### Crystals of space group P-4m2 compared by transverse speed of sound, Poisson's ratio, longitudinal speed of sound and c-axis phonon-limited hole mobility at 300 K

Using Quantum ESPRESSO and the PBEsol method, we computed the transverse speed of sound, Poisson's ratio, longitudinal speed of sound and c-axis phonon-limited hole mobility at 300 K for 16 crystals of space group P-4m2, and the table gathers them in one place. Mobilities combine HSE06 bands (VASP) with GGA electron–phonon couplings (Quantum ESPRESSO).

| crystal | transverse speed of sound (km/s) | Poisson's ratio | longitudinal speed of sound (km/s) | c-axis phonon-limited hole mobility at 300 K (cm²/(V s)) |
|---|---|---|---|---|
| Mg2TeS | 2.114 | 0.3588 | 4.506 | 16 |
| CdZnS2 | 2.287 | 0.3457 | 4.709 | 42 |
| ZnCdSe2 | 1.930 | 0.3413 | 3.931 | 53 |
| Zn2SeS | 2.542 | 0.3110 | 4.853 | 56 |
| YGaN2 | 2.474 | 0.3896 | 5.817 | 59 |
| Cd2TeS | 1.653 | 0.3647 | 3.581 | 59 |
| AlBN2 | 7.256 | 0.2274 | 12.215 | 66 |
| ScAlN2 | 4.163 | 0.3448 | 8.553 | 95 |
| Zn2TeS | 2.318 | 0.3066 | 4.388 | 106 |
| GaAlP2 | 3.888 | 0.2606 | 6.834 | 129 |
| AlInP2 | 3.199 | 0.2866 | 5.848 | 180 |
| GaAlAs2 | 3.028 | 0.2560 | 5.288 | 226 |
| GaInP2 | 2.987 | 0.2767 | 5.376 | 228 |
| AlInAs2 | 2.599 | 0.2830 | 4.724 | 240 |
| Al2SbP | 3.202 | 0.2738 | 5.737 | 435 |
| AlBAs2 | 3.783 | 0.2332 | 6.412 | 767 |

The c-axis phonon-limited hole mobility at 300 K ranges from 16 cm²/(V s) for Mg2TeS up to 767 cm²/(V s) for AlBAs2. On the whole, the c-axis phonon-limited hole mobility at 300 K and the Poisson's ratio move in opposite directions: where the c-axis phonon-limited hole mobility at 300 K is higher, the Poisson's ratio is usually lower. The tendency does not hold everywhere. Compared with AlBN2, AlInAs2 has a higher c-axis phonon-limited hole mobility at 300 K (240 cm²/(V s) against 66 cm²/(V s)) but a higher Poisson's ratio (0.2830 against 0.2274). YGaN2 and CdZnS2 also go against the trend. Although YGaN2 has the higher c-axis phonon-limited hole mobility at 300 K of the two (59 cm²/(V s) versus 42 cm²/(V s)), the Poisson's ratio of YGaN2 is higher: 0.3896, compared with 0.3457 for CdZnS2. The 3 crystals that contain arsenic have a mean c-axis phonon-limited hole mobility at 300 K of 411 cm²/(V s), while the rest average 117 cm²/(V s).